For 10 crystals that contain nickel, the table gives the density of states near the Fermi level and maximum atomic spin moment as obtained from PBEsol calculations carried out with FLEUR. The mean atomic mass is simply obtained from the formula, whereas the other values come from the calculations.

```json
[
  {"crystal": "Al4Co2NiIr (Pmmm)", "mean atomic mass (u)": 59.6, "DOS within 0.2 eV of the Fermi level (states/eV per atom)": 0.46, "max. spin moment of an atom (μB)": 0.321},
  {"crystal": "CoNiPt2 (R-3m)", "mean atomic mass (u)": 126.9, "DOS within 0.2 eV of the Fermi level (states/eV per atom)": 1.13, "max. spin moment of an atom (μB)": 1.916},
  {"crystal": "FeNi (WC type)", "mean atomic mass (u)": 57.3, "DOS within 0.2 eV of the Fermi level (states/eV per atom)": 0.93, "max. spin moment of an atom (μB)": 2.375},
  {"crystal": "Fe2NiCu2 (Immm)", "mean atomic mass (u)": 59.5, "DOS within 0.2 eV of the Fermi level (states/eV per atom)": 0.74, "max. spin moment of an atom (μB)": 2.499},
  {"crystal": "Fe3NiCuPt (Pm)", "mean atomic mass (u)": 80.8, "DOS within 0.2 eV of the Fermi level (states/eV per atom)": 0.88, "max. spin moment of an atom (μB)": 2.614},
  {"crystal": "Fe4Ni (I4/mmm)", "mean atomic mass (u)": 56.4, "DOS within 0.2 eV of the Fermi level (states/eV per atom)": 1.26, "max. spin moment of an atom (μB)": 2.624},
  {"crystal": "MnNi2Pt (R-3m)", "mean atomic mass (u)": 91.9, "DOS within 0.2 eV of the Fermi level (states/eV per atom)": 1.53, "max. spin moment of an atom (μB)": 2.634},
  {"crystal": "FeNi6Pt (P4/mmm)", "mean atomic mass (u)": 75.4, "DOS within 0.2 eV of the Fermi level (states/eV per atom)": 1.23, "max. spin moment of an atom (μB)": 2.813},
  {"crystal": "FeNiPdPt (R3m)", "mean atomic mass (u)": 104.0, "DOS within 0.2 eV of the Fermi level (states/eV per atom)": 1.00, "max. spin moment of an atom (μB)": 2.849},
  {"crystal": "MnNi3Pt4 (P4mm)", "mean atomic mass (u)": 126.4, "DOS within 0.2 eV of the Fermi level (states/eV per atom)": 1.44, "max. spin moment of an atom (μB)": 3.398}
]
```

Crystals with a higher density of states near the Fermi level tend to have a larger maximum atomic spin moment as well, although the trend is not without exceptions. CoNiPt2 and Fe3NiCuPt go against this trend. CoNiPt2 has the higher density of states near the Fermi level of the two (1.13 states/eV per atom against 0.88 states/eV per atom), yet its maximum atomic spin moment, 1.916 μB, is smaller than that of Fe3NiCuPt, 2.614 μB. A further exception is found for Fe4Ni and FeNiPdPt. The density of states near the Fermi level of Fe4Ni is higher (1.26 states/eV per atom against 1.00 states/eV per atom), yet its maximum atomic spin moment is smaller (2.624 μB against 2.849 μB). The maximum atomic spin moment ranges from 0.321 μB for Al4Co2NiIr to 3.398 μB for MnNi3Pt4. The mean maximum atomic spin moment is 2.704 μB for the 6 crystals that contain platinum and 1.955 μB for all other crystals in the table.